## Mean nearest-neighbour distance and lattice parameter c: values for crystals of space group R3m that contain bromine

This table collects calculated mean nearest-neighbour distance and lattice parameter c for 8 crystals of space group R3m that contain bromine. All values come from PBE+D3(BJ) calculations carried out in the unnamed plane-wave code.

<table>
<tr><th>crystal</th><th>mean nearest-neighbour distance (Å)</th><th>c (Å)</th></tr>
<tr><td>Hg2BrN</td><td>2.3468</td><td>21.964</td></tr>
<tr><td>Hg2AsBr</td><td>2.6601</td><td>21.808</td></tr>
<tr><td>ZnCuAsBr</td><td>2.4180</td><td>20.978</td></tr>
<tr><td>Cd2AsBr</td><td>2.6391</td><td>21.343</td></tr>
<tr><td>MoPBr</td><td>2.4865</td><td>18.198</td></tr>
<tr><td>TaAsBr</td><td>2.6008</td><td>18.903</td></tr>
<tr><td>Zn2PBr</td><td>2.3604</td><td>20.368</td></tr>
<tr><td>Zn2AsBr</td><td>2.4402</td><td>20.362</td></tr>
</table>

No crystal in the table exceeds the lattice parameter c of Hg2BrN, which is 21.964 Å, and none falls below that of MoPBr, which is 18.198 Å. Within this set, knowing the mean nearest-neighbour distance of a crystal says little about its lattice parameter c. The lattice parameter c increases steadily along the series Zn2AsBr 20.362 Å, Cd2AsBr 21.343 Å, Hg2AsBr 21.808 Å, in which one element is replaced by the next below it in its group.